**Data brief: ionisation energy and band gap of sheets that contain molybdenum**

The table lists ionisation energy and band gap for 6 sheets that contain molybdenum. All values were calculated with HSE06@PBE in GPAW. Before these calculations, each structure was relaxed with rVV10.

| crystal | form | ionisation energy (eV) | band gap (eV) |
|---|---|---|---|
| MoS2 | single layer | 6.14 | 2.267 |
| W2MoS6 | single layer | 5.99 | 2.290 |
| MoSe2 | 2 layers | 5.29 | 1.653 |
| WMoSe4 | 2 layers | 5.26 | 1.681 |
| MoTe2 | single layer | 4.97 | 1.546 |
| WMoTe4 | 2 layers | 4.83 | 1.414 |

The band gap and the ionisation energy tend to rise together. Crystals with a larger band gap mostly have a higher ionisation energy. Not every pair fits. For W2MoS6, the band gap is 2.290 eV, larger than the 2.267 eV of MoS2. Its ionisation energy of 5.99 eV is lower than the 6.14 eV of MoS2. The band gap spans from 1.414 eV for WMoTe4 to 2.290 eV for W2MoS6.